Gap between filled and empty levels and defect formation energy for point defects in crystals that contain magnesium

The table below lists the gap between filled and empty levels and defect formation energy of 9 point defects in crystals that contain magnesium, all calculated with PBE in GPAW 26.7.0.

```
crystal,crystal structure,defect,gap between filled and empty levels (eV),defect formation energy (eV)
MgHfTa2O8,C2,"Ta vacancy (site 1 of 2), cell of 23 atoms",0.018,16.12
MgTe,Cmc2_1,"Te interstitial, +1.5% biaxial strain in the (10-10) plane, cell of 33 atoms",1.765,2.97
MgZn3O4,Pm-3m,"Zn-on-Mg antisite, cell of 32 atoms",0.993,2.87
MgZnSe2,P3m1,"Mg interstitial, cell of 37 atoms",0.000,2.34
MgZn2O3,P3m1,"Mg interstitial, +0.75% biaxial strain in the (0001) plane, cell of 25 atoms",0.000,1.66
MgHgS2,P3m1,"S vacancy (next to 3 Hg and 1 Mg), cell of 35 atoms",1.373,1.48
Mg4SiGe,R-3m,"Ge-on-Mg antisite (next to 3 Ge and 1 Si), +1.6% biaxial strain in the (0001) plane, cell of 24 atoms",0.000,1.07
MgO,wurtzite,"O vacancy, cell of 35 atoms",2.150,0.84
Mg3CdTe4,P-43m,"Cd-on-Mg antisite, cell of 32 atoms",1.692,0.84
```

If we sort the crystals by defect formation energy, the gap between filled and empty levels goes up and down without a clear pattern. Splitting the table helps: the 3 crystals that contain zinc average 0.331 eV in gap between filled and empty levels, while the others average 1.166 eV. The defect energies assume that atoms are exchanged with the pure elements, and the defects carry no charge.